# Crystals that contain oxygen: band gap and formation energy

For 17 crystals that contain oxygen I computed the band gap and formation energy using PBEsol as implemented in Quantum ESPRESSO. The values are collected below.

| crystal | band gap (eV) | formation energy (eV/atom) |
|---|---|---|
| CuAgO4 (Imma) | 0.0 | 0.12 |
| MgCo3O4 (P3m1) | 0.0 | -1.11 |
| ZnGaTlO4 (R3m) | 0.4 | -1.37 |
| MnPb2O4 (I4/mmm) | 0.2 | -1.38 |
| BaSrIr2O6 (P4/mmm) | 0.0 | -1.58 |
| BaSrRh2O6 (P4/mmm) | 0.0 | -1.62 |
| Li2Nb2S3O3 (R3) | 0.7 | -1.67 |
| Al3GaCu4O8 (P-3m1) | 1.5 | -1.93 |
| Ti2SnPb3O9 (Cmmm) | 2.3 | -2.07 |
| Zr2FePbO6 (P4/mmm) | 0.0 | -2.10 |
| ZrSnO4 (P-4m2) | 1.8 | -2.56 |
| ScIn3Si4O14 (C2) | 3.2 | -2.57 |
| Ca2HfRuO6 (I4/m) | 0.0 | -2.64 |
| Li2TaNbO6 (C2/c) | 3.8 | -2.66 |
| Sr2TaGaO6 (P4/mcc) | 3.3 | -2.84 |
| SrZrHfPbO6 (R3m) | 3.6 | -2.99 |
| Hf3SiO8 (Pmmm) | 1.5 | -3.04 |

The formation energy ranges from -3.04 eV/atom for Hf3SiO8 to 0.12 eV/atom for CuAgO4. There is a tendency for the formation energy to be lower in crystals whose band gap is larger, but it does not hold for every pair. Compare Li2Nb2S3O3 with Ca2HfRuO6: the first has the larger band gap (0.7 eV against 0.0 eV) and still the higher formation energy (-1.67 eV/atom against -2.64 eV/atom).